## Table of minimum direct gaps for crystals that contain aluminium

This table contains calculated values of minimum direct gaps for 8 crystals that contain aluminium. The calculations used TASK and were carried out in GPAW. Atomic positions and cell parameters were taken from a preceding r2SCAN relaxation. The mean atomic mass follows from the chemical formula and is therefore not an output of the calculations.

| crystal | structure | minimum direct gap (eV) | mean atomic mass (u) |
|---|---|---|---|
| Al2InP3 | I-4m2 | 2.643 | 43.6 |
| Al3InSb4 | I-42m | 2.082 | 85.4 |
| InAlN2 | I-42d | 2.326 | 42.5 |
| AlInAs2 | I-42d | 2.070 | 72.9 |
| LaYAl2O6 | R32 | 5.862 | 37.8 |
| AlIn2N3 | Immm | 2.338 | 49.8 |
| Al2SbAs | Pmn2_1 | 1.807 | 62.7 |
| Al5Ga3As8 | Cm | 2.095 | 59.0 |

Crystals with a higher mean atomic mass mostly have a smaller minimum direct gap. Compare Al3InSb4 (mean atomic mass 85.4 u, minimum direct gap 2.082 eV) with Al2SbAs (mean atomic mass 62.7 u, minimum direct gap 1.807 eV). Here the crystal with the higher mean atomic mass has the larger minimum direct gap. The largest value of minimum direct gap is found for LaYAl2O6, the smallest for Al2SbAs. The two values are 5.862 eV and 1.807 eV.